For 15 crystals of three elements, the Debye temperature, elastic constant C44 and elastic constant C11 were calculated with PET-MAD-S 1.6 using UPET. The results are collected in the following table.

| crystal | elastic Debye temperature (K) | C44 (GPa) | C11 (GPa) |
|---|---|---|---|
| Cd2Hg5Se7 (R3m) | 147 | 11.2 | 69.6 |
| LiZnSb (half-Heusler) | 291 | 36.9 | 73.7 |
| Al5Sb3As2 (I-4m2) | 317 | 43.6 | 106.0 |
| CuIr2W (P4/mmm) | 344 | 169.5 | 417.0 |
| SnPbC2 (P3m1) | 372 | 60.6 | 201.7 |
| Y3CdN (Pm-3m) | 373 | 63.6 | 163.4 |
| Ta4CN2 (I4/mmm) | 389 | 76.1 | 484.0 |
| Ta3WC2 (P3m1) | 400 | 105.9 | 447.3 |
| ZrHf4N5 (I4/mmm) | 475 | 93.4 | 389.2 |
| Al4GaP5 (I-4) | 509 | 62.7 | 133.5 |
| ZrNbN2 (P4/mmm) | 516 | 48.1 | 365.3 |
| Hf3Nb2C5 (I4/mmm) | 582 | 142.4 | 480.6 |
| Be2CdN2 (P-3m1) | 597 | 53.1 | 324.6 |
| Li6MoO6 (R-3) | 634 | 69.2 | 150.8 |
| AlB6P7 (R3m) | 900 | 102.5 | 312.6 |

A higher elastic constant C44 mostly goes together with a higher elastic constant C11 in this table. The tendency does not hold for Li6MoO6 and ZrNbN2: with 69.2 GPa the elastic constant C44 of Li6MoO6 is higher than the 48.1 GPa of ZrNbN2, while the elastic constant C11 of Li6MoO6, 150.8 GPa, is lower than that of ZrNbN2, 365.3 GPa. The comparison of CuIr2W with Ta4CN2 gives a further counterexample. Here CuIr2W has the higher elastic constant C44 (169.5 GPa versus 76.1 GPa), and its elastic constant C11, at 417.0 GPa, is nevertheless lower than the value of 484.0 GPa for Ta4CN2.